We calculated the maximum atomic spin moment, distance to the site's neighbours, change in volume per atom and maximum gap near the Fermi level of 10 vanadium-doped crystals with PBEsol, using VASP. The results are given in the table.

```
crystal    crystal structure                                                              defect  max. spin moment of an atom (μB)  mean distance to neighbours (Å)  change in volume (%)  max. gap near the Fermi level (eV)
Sc2ZnSnO6                 R3                                           V-doped, cell of 40 atoms                               0.9                            1.955                −1.478                               2.474
MgZnMo2O8                 P2                                           V-doped, cell of 24 atoms                               0.2                            1.784                −1.403                               2.208
ZrHf3O8                I-42m                                           V-doped, cell of 24 atoms                               0.9                            1.841                −0.247                               2.175
Zr3SiO8                P-43m                                           V-doped, cell of 48 atoms                               0.9                            1.826                 0.601                               2.098
Ba2ZnWO6               Fm-3m                                           V-doped, cell of 40 atoms                               0.1                            1.893                −1.436                               2.085
MgCdSn2O6                 R3                                           V-doped, cell of 40 atoms                               0.8                            1.963                −1.481                               1.858
Ba2ZrHfO6             P4/mmm                                           V-doped, cell of 40 atoms                               0.9                            1.984                −1.708                               1.714
Ba2HfTiO6              Fm-3m                                           V-doped, cell of 40 atoms                               0.9                            1.955                −0.570                               1.694
Sr2TiO4               I4/mmm                                           V-doped, cell of 35 atoms                               0.8                            1.917                −0.573                               1.456
TiO2                    Pnnm  V-doped, −1.2% biaxial strain in the (100) plane, cell of 24 atoms                               0.8                            1.913                −0.493                               1.307
```

- At 1.984 Å, the distance to the site's neighbours of V-doped Ba2ZrHfO6 is the largest in the set. The distance to the site's neighbours of V-doped MgZnMo2O8 is the smallest, at 1.784 Å.
- In general, a larger change in volume per atom goes with a smaller distance to the site's neighbours, with some exceptions.
- Compare V-doped Ba2HfTiO6 and V-doped Ba2ZnWO6. The change in volume per atom is −0.570 % for V-doped Ba2HfTiO6 and −1.436 % for V-doped Ba2ZnWO6. The distance to the site's neighbours of V-doped Ba2HfTiO6, 1.955 Å, is nevertheless larger than that of V-doped Ba2ZnWO6, 1.893 Å.